In this experiment 10 crystals that contain selenium were calculated with PBE in Quantum ESPRESSO 7.5, and their minimum direct gaps are set out below. Before these calculations, all structures were relaxed with PBE+D3(BJ). The mean atomic mass is fixed by the composition and is not an outcome of the calculations.

| crystal | minimum direct gap (eV) | mean atomic mass (u) |
|---|---|---|
| WSe2 (P6_3/mmc) | 1.56 | 113.93 |
| PtSnSeS3 (P3m1) | 1.24 | 81.49 |
| HfSnSe3S (P3m1) | 1.23 | 94.36 |
| ZrSeS (P3m1) | 1.20 | 67.42 |
| Mo2SeS3 (Pmm2) | 1.18 | 61.18 |
| ZrHf4Se8S2 (P-3m1) | 1.10 | 100.07 |
| GaSe (P6_3/mmc) | 0.81 | 74.35 |
| HfPtSe2S2 (P2/m) | 0.65 | 99.27 |
| Al2Tl2Se3S (P3m1) | 0.64 | 91.46 |
| SbAsTe2Se (R3m) | 0.27 | 106.17 |

As far as this table goes, the mean atomic mass does not follow the minimum direct gap in any clear way. Of the crystals in the table, WSe2 has the largest minimum direct gap, at 1.56 eV, and SbAsTe2Se the smallest, at 0.27 eV.